## Table of formation energy, density and volume per atom for crystals that contain thorium

The table lists the formation energy, density and volume per atom of 11 crystals that contain thorium, calculated with r2SCAN in the unnamed code. These results do not indicate whether every crystal can be made. Some of the structures exist only as theoretical proposals.

| crystal | formation energy (eV/atom) | density (g/cm³) | volume per atom (Å³) |
|---|---|---|---|
| Th2P2SeS (P4mm) | -1.698 | 7.812 | 22.569 |
| Th2Sn3Bi3 (R-3m) | -0.376 | 10.507 | 28.589 |
| ThAlPt2 (Cmcm) | -1.122 | 13.249 | 20.341 |
| Th3Co3SnPb2 (Amm2) | -0.314 | 11.962 | 21.686 |
| ThAu (Cmcm) | -0.677 | 13.652 | 26.090 |
| ThGa4Co (Cmcm) | -0.472 | 8.938 | 17.646 |
| ThWB4 (Cmmm) | -0.559 | 11.178 | 11.367 |
| ThCoSn (P-62m) | -0.452 | 10.802 | 20.992 |
| ThGaRh (P-62m) | -0.960 | 11.027 | 20.313 |
| ThGa (Pnma) | -0.605 | 9.743 | 25.715 |
| Th3Al2GaRh3 (Amm2) | -0.958 | 10.186 | 20.442 |

The data gave no indication that the volume per atom and the formation energy were related. Averaged over the 3 crystals that contain tin, the formation energy was -0.381 eV/atom, whereas the average over the rest was -0.881 eV/atom.